Mean nearest-neighbour distance and surface energy of films that contain zirconium

For 15 films that contain zirconium, the table reports the mean nearest-neighbour distance and surface energy, computed at the rigid-ion Morse level in LAMMPS.

```
crystal,crystal structure,film,mean nearest-neighbour distance (Å),surface energy (J/m²)
ZrO2(100),P4_2/mnm,12.3 Å,2.07,2.518
ZrZnO3(11-20),R3c,7.9 Å,2.00,2.174
BaCaZr2O6(100),Imm2,8.8 Å,2.16,2.006
SrZrO3(100),Pnma,8.8 Å,2.15,1.869
BaSrZr2O6(100),I-42m,8.7 Å,2.17,1.952
Sr2ZrSnO6(100),I4/m,8.7 Å,2.12,1.765
ZrGeO4(100),I-4m2,7.7 Å,1.87,1.779
Zr2SiSnO8(100),I-4m2,6.8 Å,1.85,1.209
ZrSnO4(001),I4_1/amd,5.2 Å,1.95,3.151
CaSc2ZrO6(010),P2_1/c,10.3 Å,2.06,1.240
Li2MgZrO4(100),I-4m2,4.2 Å,2.06,1.315
Sr2ZrTiO6(100),I4/m,5.6 Å,2.03,1.518
Ba2ZrO4(100),I4/mmm,4.2 Å,2.25,1.165
ZrTiO4(001),I4_1/a,5.2 Å,1.87,1.222
ZrSiO4(001),I4_1/a,13.1 Å,1.72,1.734
```

Values of the surface energy lie between 1.165 J/m², for Ba2ZrO4(100), and 3.151 J/m², for ZrSnO4(001). No systematic connection between the surface energy and the mean nearest-neighbour distance is apparent in these data.